This table holds mean nearest-neighbour distance and density of 18 crystals that contain platinum. None of it is measured. I calculated everything with PBEsol in VASP 6.6.1. I took the mean atomic mass from the formula, not from the calculations.

\begin{tabular}{lrrrr}
\hline
crystal & structure & mean nearest-neighbour distance (Å) & density (g/cm³) & mean atomic mass (u) \\
\hline
Pt4Si3Ge & P2\_1/m & 2.43 & 12.780 & 117.2 \\
VPt & CsCl type & 2.67 & 14.015 & 123.0 \\
Fe3PtSiS2 & R-3m & 2.30 & 7.951 & 65.0 \\
Ti5Pt3Si8 & Pm & 2.47 & 7.505 & 65.6 \\
ZrPtPb3S7 & I4mm & 2.50 & 6.709 & 94.4 \\
Co4PtRu2Si2Ge2 & P3m1 & 2.37 & 9.800 & 75.9 \\
LaPt2SiGe & Pmm2 & 2.62 & 11.337 & 126.0 \\
Ga8AgPt & C222 & 2.60 & 8.084 & 86.1 \\
YbPt5 & P6/mmm & 2.72 & 18.098 & 191.4 \\
Co2Ni2Pt & R3m & 2.46 & 12.297 & 86.1 \\
Ni3Pd2PtRu2 & Pmm2 & 2.58 & 12.738 & 98.3 \\
Al6PdPt5 & C2/m & 2.62 & 12.048 & 103.6 \\
LiPt2Ge & Heusler & 2.60 & 14.342 & 117.4 \\
ScNi4Pt & Cmmm & 2.44 & 9.925 & 79.1 \\
Ni7PtSiGe7 & Cm & 2.33 & 8.869 & 71.4 \\
AlGaPt10P2 & Pmmm & 2.52 & 16.886 & 150.7 \\
Ni3PtSi8 & Pm-3m & 2.36 & 5.963 & 49.7 \\
CoPt3Si4 & Cmc2\_1 & 2.34 & 11.203 & 94.6 \\
\hline
\end{tabular}

The mean atomic mass and the density tend to rise together in this table. Compare ZrPtPb3S7 and Co4PtRu2Si2Ge2. The mean atomic mass of ZrPtPb3S7 is higher (94.4 u against 75.9 u), but its density, 6.709 g/cm³, is lower than that of Co4PtRu2Si2Ge2, 9.800 g/cm³.

The heavier atoms of ZrPtPb3S7 do not make it the denser of the two. Its volume per atom is 23.4 Å³, compared with 12.9 Å³ for Co4PtRu2Si2Ge2, and this larger volume is what lowers its density. LaPt2SiGe and Pt4Si3Ge break the tendency too. LaPt2SiGe has the higher mean atomic mass (126.0 u against 117.2 u), yet its density is lower (11.337 g/cm³ against 12.780 g/cm³). I note that LaPt2SiGe has the heavier atoms and still the lower density. The reason is the space per atom, 18.4 Å³ for LaPt2SiGe compared with 15.2 Å³ for Pt4Si3Ge. YbPt5 has the highest density in the table, 18.098 g/cm³. Ni3PtSi8 has the lowest, 5.963 g/cm³. Mean density: 9.426 g/cm³ for the 8 crystals that contain silicon, 12.514 g/cm³ for the rest. These results say nothing about whether each crystal can actually be made, and some have never left paper.